This table lists the maximum shift of a host atom and outward shift of the neighbours of 7 iron vacancies, calculated with PBEsol in GPAW 26.7.0.

| crystal | crystal structure | defect | max. shift of a host atom (Å) | mean outward shift of neighbours (Å) |
|---|---|---|---|---|
| VFeSb | half-Heusler | Fe vacancy, cell of 23 atoms | 0.1 | −0.040 |
| FeF3 | R-3c | Fe vacancy, cell of 31 atoms | 0.2 | 0.191 |
| MnFe3F8 | Cmmm | Fe vacancy (site 1 of 2), cell of 23 atoms | 0.3 | 0.203 |
| MnFe | CsCl type | Fe vacancy, cell of 31 atoms | 0.1 | −0.075 |
| FeSi | P2_13 | Fe vacancy, cell of 31 atoms | 0.2 | −0.039 |
| YHfFe4 | F-43m | Fe vacancy, cell of 23 atoms | 0.1 | 0.045 |
| NbFeSb | half-Heusler | Fe vacancy, cell of 23 atoms | 0.1 | −0.053 |

- In most cases, the crystals with a larger outward shift of the neighbours also show a larger maximum shift of a host atom.
- Compare the Fe vacancy in YHfFe4 with the Fe vacancy in FeSi. Although the outward shift of the neighbours of the Fe vacancy in YHfFe4 is larger (0.045 Å against −0.039 Å), its maximum shift of a host atom is smaller, at 0.1 Å against 0.2 Å.
- The outward shift of the neighbours ranges from −0.075 Å for the Fe vacancy in MnFe up to 0.203 Å for the Fe vacancy in MnFe3F8.